### Density and Young's modulus across crystals that contain nitrogen

The table below lists the density and Young's modulus of 20 crystals that contain nitrogen, calculated with r2SCAN in the unnamed plane-wave code.

| crystal | density (g/cm³) | Young's modulus (GPa) |
|---|---|---|
| Sr6AlGaN6 (P-6) | 4.369 | 99 |
| Sn3N4 (I-43d) | 6.573 | 124 |
| YN (P6_3/mmc) | 4.983 | 146 |
| InN (wurtzite) | 6.858 | 149 |
| AlGaAsN (P222_1) | 4.801 | 154 |
| Sc2GaN3 (P-6m2) | 4.426 | 199 |
| Sc6In2CN (Fm-3m) | 4.795 | 211 |
| Hf3AlN (Cmcm) | 11.519 | 265 |
| Ga2InB3P3N3 (P31m) | 4.688 | 268 |
| AlIn2N3 (Immm) | 7.345 | 312 |
| Al2GaIn3N6 (C2/m) | 7.199 | 324 |
| InAlN2 (P4/mmm) | 6.573 | 355 |
| Sc3GaN4 (Pmmm) | 4.948 | 356 |
| Ta2WN3 (P-62m) | 14.521 | 390 |
| Zr3HfN4 (I4/mmm) | 8.835 | 402 |
| Ta6CN2 (P312) | 15.482 | 411 |
| ZrHfNb2N4 (P-6m2) | 9.479 | 425 |
| NbMoCN (P3m1) | 8.373 | 495 |
| NbN (WC type) | 8.173 | 552 |
| TaNbN2 (Pc) | 11.581 | 618 |

On the whole, the density follows the Young's modulus. Where the Young's modulus is higher, the density is usually higher too. Among the crystals that break the pattern are Ga2InB3P3N3 and Sn3N4, where a higher Young's modulus for Ga2InB3P3N3 (268 GPa against 124 GPa) goes with a lower density (4.688 g/cm³ against 6.573 g/cm³). Taking only the 4 crystals that contain niobium, the Young's modulus averages 522 GPa, whereas the others average 260 GPa. Of the crystals in the table, TaNbN2 has the highest Young's modulus, at 618 GPa, and Sr6AlGaN6 has the lowest, at 99 GPa.